This table holds calculated maximum atomic spin moment and work function for 8 films with (110) faces. I ran the calculations in Quantum ESPRESSO at the LDA level. All calculations start from structures that I relaxed earlier with PBE.

```
crystal,crystal structure,film,max. spin moment of an atom (μB),work function (eV)
NiPt(110),P4/mmm,9.6 Å,0.829,5.7
Fe2CoAu(110),Pmmm,8.7 Å,2.737,5.3
VCrBC(110),–,"8 Å, Cr at the surface",0.004,5.1
MnFeNi4Si2(110),–,"8 Å, Fe at the surface",3.052,5.0
FeNi2(110),I4/mmm,8.9 Å,2.949,5.0
MnNi2Si(110),–,"8 Å, Mn at the surface",3.550,4.9
AlFe(110),CsCl type,10.2 Å,1.821,4.8
MnO(110),rock salt,9.4 Å,3.784,3.8
```

Where the work function is larger, the maximum atomic spin moment tends to be smaller. I note MnFeNi4Si2(110) and AlFe(110) as one departure from the rule. The work function of MnFeNi4Si2(110) (5.0 eV) is larger than that of AlFe(110) (4.8 eV), and still its maximum atomic spin moment, 3.052 μB, is larger than 1.821 μB. Of the crystals listed, NiPt(110) has the largest work function (5.7 eV) and MnO(110) the smallest work function (3.8 eV).